Computed values of net spin moment per atom and degree of spin polarisation near the Fermi level in crystals of space group C2/m that contain selenium

This table covers 6 crystals of space group C2/m that contain selenium. For each crystal it gives net spin moment per atom and degree of spin polarisation near the Fermi level. The values come from PBEsol calculations run in Quantum ESPRESSO.

| crystal | net moment per atom (μB) | degree of spin polarisation (%) |
|---|---|---|
| V3Se4 | 0.28 | 10.22 |
| Ti3Se4 | 0.03 | 7.15 |
| Co3Se4 | 0.02 | 4.11 |
| Fe3Se4 | 0.48 | 26.14 |
| Cr3Se4 | 1.37 | 23.22 |
| V2TeSe | 0.80 | 48.23 |

In this table, a higher degree of spin polarisation near the Fermi level tends to go with a larger net spin moment per atom. The tendency has exceptions. The tendency does not hold for every pair. For Fe3Se4, the degree of spin polarisation near the Fermi level is higher than for Cr3Se4 (26.14 % and 23.22 %), but the net spin moment per atom is smaller (0.48 μB and 1.37 μB). Of all crystals in the table, Cr3Se4 has the largest net spin moment per atom, with 1.37 μB. Co3Se4 has the smallest, with 0.02 μB.